Worked example: minimum direct gaps of crystals that contain magnesium

Using ABINIT at the RPBE level, we computed the minimum direct gaps of 6 crystals that contain magnesium. The table collects these results. We did not relax the structures again, since they had already been relaxed with PBE. The mean atomic mass in the table is not a result of the calculations. It follows from the formula alone.

```
crystal     structure  mean atomic mass (u)  minimum direct gap (eV)
Mg2HfTiO6       Fm-3m                  37.1                      1.3
MgSiP2          I-42d                  28.6                      1.5
MgCd2Te2Se       P3m1                  97.2                      0.6
MgSnP2          I-42d                  51.2                      1.3
ScAlMgO4          R3m                  22.9                      4.4
MgCdC2O6          R-3                  25.7                      4.5
```

The minimum direct gap is largest for MgCdC2O6, at 4.5 eV, and smallest for MgCd2Te2Se, at 0.6 eV. Crystals with a higher mean atomic mass mostly have a smaller minimum direct gap, although this is a tendency rather than a strict rule. MgCdC2O6 and ScAlMgO4 go against this. The mean atomic mass is higher for MgCdC2O6 (25.7 u) than for ScAlMgO4 (22.9 u), whereas the minimum direct gap of MgCdC2O6, 4.5 eV, is larger than that of ScAlMgO4, 4.4 eV.